**Electron affinity, mean nearest-neighbour distance, band gap and surface energy of films with (110) faces**

The following electron affinity, mean nearest-neighbour distance, band gap and surface energy values were obtained from unnamed-code calculations with HSE06. The set comprised 16 films with (110) faces.

```
crystal        crystal structure    film  electron affinity (eV)  mean nearest-neighbour distance (Å)  band gap (eV)  surface energy (J/m²)
Sr2MgSb2(110)             Cmc2_1   9.2 Å                   2.138                                2.959          1.221                  0.791
La2SeNF(110)                C2/m  15.1 Å                   1.877                                2.452          3.034                  0.822
GaAlAs2(110)               I-42d   6.0 Å                   4.739                                2.442          0.905                  0.795
HfCu2Se3(110)               C2/m   3.7 Å                   4.107                                2.372          2.115                  0.318
Ba3ZnN2O(110)             P4/mmm  11.5 Å                   1.404                                2.255          1.340                  0.330
Cu2SiS3(110)              Cmc2_1  16.3 Å                   3.495                                2.160          2.509                  0.393
Ba2Sn3O8(110)               C2/m  17.1 Å                   2.274                                2.117          3.599                  0.800
SnO2(110)                   Pbcn   3.7 Å                   5.320                                1.956          3.549                  1.171
Mg2SbN3(110)              Cmc2_1   5.1 Å                   3.896                                1.955          1.932                  1.787
Ti3Pb2O8(110)               C2/m   5.3 Å                   2.237                                1.907          4.197                  0.647
Bi2SeO6(110)                Ccce   5.3 Å                   2.767                                1.853          4.384                  0.105
AlWO4(110)                  C2/m   9.7 Å                   3.839                                1.852          2.243                  1.492
TiO2(110)                   Pbcn  10.5 Å                   4.046                                1.839          4.270                  0.979
Mg2V2O7(110)                C2/m  10.1 Å                   4.020                                1.753          4.620                  0.486
SiO2(110)                 rutile   8.9 Å                   3.323                                1.725          5.634                  1.383
ZnCN2(110)                 I-42d   9.3 Å                   2.351                                1.394          4.593                  0.336
```

- As a rule, where the band gap was larger, the mean nearest-neighbour distance was smaller.
- Against the tendency, La2SeNF(110) shows a larger band gap than Mg2SbN3(110) (3.034 eV vs. 1.932 eV), while its mean nearest-neighbour distance is larger (2.452 Å vs. 1.955 Å).
- Of the entries, 9 contain oxygen. Their mean band gap was 3.760 eV, against 2.330 eV for the others.